**Table of calculated band gap, lattice parameter a and density for crystals of space group R-3m that contain selenium**

The table lists the calculated band gap, lattice parameter a and density of 12 crystals of space group R-3m that contain selenium. All values were obtained with rev-vdW-DF2 in Quantum ESPRESSO.

\begin{tabular}{lrrr}
\hline
crystal & band gap (eV) & a (Å) & density (g/cm³) \\
\hline
BSe & 1.79 & 3.2663 & 4.548 \\
AlSiSe & 1.16 & 3.8206 & 3.133 \\
GaSe & 0.52 & 3.7996 & 4.937 \\
As2Te2Se & 0.31 & 3.9914 & 6.030 \\
P2Te2Se & 0.28 & 3.8439 & 5.393 \\
ZrSe2 & 0.20 & 3.7727 & 5.285 \\
Bi2Te2Se & 0.15 & 4.3318 & 7.620 \\
NbBSe & 0.00 & 3.2393 & 6.721 \\
Sb8Se9 & 0.00 & 4.1053 & 5.934 \\
Ga2Te2Se & 0.00 & 4.0067 & 6.298 \\
TaSe2 & 0.00 & 3.4613 & 8.411 \\
Bi2Sb2Se3 & 0.00 & 4.2340 & 7.190 \\
\hline
\end{tabular}

Where the density is higher, the band gap is mostly smaller. Counter to this tendency, the band gap of Bi2Te2Se (0.15 eV) is larger than that of Sb8Se9 (0.00 eV), even though the density of Bi2Te2Se is higher (7.620 g/cm³ vs 5.934 g/cm³).